## Crystals that contain magnesium, band gap and effective electron mass

This entry collects band gap and effective electron mass of 15 crystals that contain magnesium. We calculated everything with r2SCAN, using VASP.

```json
[
  {"crystal": "Li2MgC2O6", "structure": "R-3", "band gap (eV)": 5.197, "electron mass (mₑ)": 1.88},
  {"crystal": "Mg2PbS3O12", "structure": "P6_3/m", "band gap (eV)": 4.835, "electron mass (mₑ)": 1.60},
  {"crystal": "NaLiMg2F6", "structure": "Amm2", "band gap (eV)": 8.182, "electron mass (mₑ)": 0.59},
  {"crystal": "MgSc2N2F2", "structure": "F-43m", "band gap (eV)": 2.660, "electron mass (mₑ)": 0.52},
  {"crystal": "MgWN2", "structure": "P6_3/mmc", "band gap (eV)": 1.202, "electron mass (mₑ)": 0.48},
  {"crystal": "Cs3Mg3Br7Cl2", "structure": "C2/m", "band gap (eV)": 4.694, "electron mass (mₑ)": 0.39},
  {"crystal": "Mg4HfSnO8", "structure": "C2/m", "band gap (eV)": 3.821, "electron mass (mₑ)": 0.38},
  {"crystal": "Mg2Sb2O7", "structure": "C2/m", "band gap (eV)": 2.914, "electron mass (mₑ)": 0.36},
  {"crystal": "Mg2SeS", "structure": "P4/mmm", "band gap (eV)": 2.818, "electron mass (mₑ)": 0.32},
  {"crystal": "MgSnO3", "structure": "Pnma", "band gap (eV)": 2.997, "electron mass (mₑ)": 0.31},
  {"crystal": "Mg2ZrSnO6", "structure": "Fm-3m", "band gap (eV)": 1.607, "electron mass (mₑ)": 0.31},
  {"crystal": "MgSn2O5", "structure": "Cmcm", "band gap (eV)": 2.592, "electron mass (mₑ)": 0.29},
  {"crystal": "MgZn4O5", "structure": "C2/m", "band gap (eV)": 2.068, "electron mass (mₑ)": 0.25},
  {"crystal": "Mg3Zn3Cd2S8", "structure": "Cmm2", "band gap (eV)": 2.748, "electron mass (mₑ)": 0.22},
  {"crystal": "MgCd2HgSe4", "structure": "Cm", "band gap (eV)": 1.009, "electron mass (mₑ)": 0.10}
]
```

In most cases the crystal with the larger effective electron mass also has the larger band gap. MgWN2 and MgSnO3 don't fit this. The effective electron mass of MgWN2 is larger (0.48 mₑ vs. 0.31 mₑ), but its band gap of 1.202 eV is smaller than the 2.997 eV of MgSnO3. Li2MgC2O6 comes out with the largest effective electron mass, 1.88 mₑ. The smallest effective electron mass belongs to MgCd2HgSe4, at 0.10 mₑ.